### Table of effective electron mass and band gap for crystals that contain selenium

For 8 crystals that contain selenium, the effective electron mass and band gap were calculated with r2SCAN in the unnamed plane-wave code and are given in the table.

```
crystal       structure  electron mass (mₑ)  band gap (eV)
Li2In2SeS3           C2                 0.3            2.5
CaInAgSe3            Cm                 0.2            0.8
Mg2GaCuSe4        I-42m                 0.2            1.4
Mg2Zn3Te3Se2        R3m                 0.2            1.2
Cd3TeSeS             Cm                 0.1            1.0
Cu2AgPSe4         I-42m                 0.1            0.5
Cd2HgSeS2            Cm                 0.1            0.7
ZnCu2GeSe4          I-4                 0.1            0.3
```

- The largest band gap in the table belongs to Li2In2SeS3 (2.5 eV), the smallest to ZnCu2GeSe4 (0.3 eV).
- The tendency is clear but not strict: a larger band gap usually means a larger effective electron mass.
- Cd3TeSeS and CaInAgSe3 do not fit. The band gap is larger for Cd3TeSeS (1.0 eV against 0.8 eV), while the effective electron mass of Cd3TeSeS is smaller (0.1 mₑ against 0.2 mₑ).

Calculations of this kind do not show whether all of these crystals can be made. Some exist only on paper.